Calculated maximum gap near the Fermi level, distance to the site's neighbours and change in volume per atom for point defects in crystals that contain germanium

Here are 12 point defects in crystals that contain germanium, and for each one we've got the maximum gap near the Fermi level, distance to the site's neighbours and change in volume per atom, computed with HSE06 using the unnamed code.

```
crystal      crystal structure                      defect  max. gap near the Fermi level (eV)  mean distance to neighbours (Å)  change in volume (%)
GeO2                    rutile                      25% Se                               2.615                             1.99                 6.273
CaTiGeO5                  C2/c   P-doped, cell of 32 atoms                               1.958                             2.17                 4.444
Ag2HgGeTe3S                 Cm  Cl-doped, cell of 32 atoms                               0.583                             2.91                 2.962
GeS2                     I-42d                       5% Te                               2.973                             2.54                 2.696
In2GeTe                  I-42d  Sb-doped, cell of 32 atoms                               0.274                             2.83                 2.300
Ge2N2O                  Cmc2_1                     6.25% P                               4.066                             2.24                 1.552
ZnGeN2                  Pna2_1   F-doped, cell of 32 atoms                               3.091                             2.22                 0.984
GeTe                       R3m  Cd-doped, cell of 32 atoms                               0.544                             3.08                 0.504
Al6Ge5                    R-3c  Ga-doped, cell of 66 atoms                               0.710                             2.59                 0.027
Cu2HgGeS4               Pmn2_1  Cd-doped, cell of 32 atoms                               1.336                             2.55                -0.072
Ge3N4                   P6_3/m  Pt-doped, cell of 28 atoms                               1.580                             2.00                -0.232
Ge                    P6_3/mmc  Fe-doped, cell of 48 atoms                               0.819                             2.32                -0.794
```

Crystals with a larger maximum gap near the Fermi level mostly have a smaller distance to the site's neighbours. GeS2 with 5% Te and Pt-doped Ge3N4 don't follow the trend. The maximum gap near the Fermi level of GeS2 with 5% Te is 2.973 eV, that of Pt-doped Ge3N4 1.580 eV, yet GeS2 with 5% Te has the larger distance to the site's neighbours: 2.54 Å against 2.00 Å. The largest maximum gap near the Fermi level in the table belongs to Ge2N2O with 6.25% P, at 4.066 eV, and the smallest to Sb-doped In2GeTe, at 0.274 eV.